Computed band gaps of crystals that contain oxygen

The values in the table were obtained from LDA calculations in GPAW 26.7.0 and cover the band gaps of 11 crystals that contain oxygen. Structural relaxation had been carried out earlier with r2SCAN, and the relaxed structures were used as given. Unlike the other columns, the mean atomic mass did not come from the calculations. It followed directly from the formula.

\begin{tabular}{lrrr}
\hline
crystal & structure & band gap (eV) & mean atomic mass (u) \\
\hline
GeO2 & Fd-3m & 2.789 & 35 \\
VInO4 & P2/c & 1.504 & 38 \\
KLaRu2O6 & I-42m & 0.000 & 48 \\
SnO2 & C222\_1 & 2.206 & 50 \\
SnO2 & P3\_221 & 1.798 & 50 \\
BaZr2SnO6 & Pmm2 & 2.669 & 53 \\
Rb2TaNbO6 & Pmm2 & 2.228 & 54 \\
Sr2NbBiO6 & P4/mmm & 0.000 & 57 \\
HfIn2CdO6 & P-6m2 & 0.000 & 62 \\
Hf3NbO8 & P-4m2 & 0.000 & 63 \\
HfO2 & I4\_1/amd & 4.279 & 70 \\
\hline
\end{tabular}

No clear connection between the band gap and the mean atomic mass was found in this set.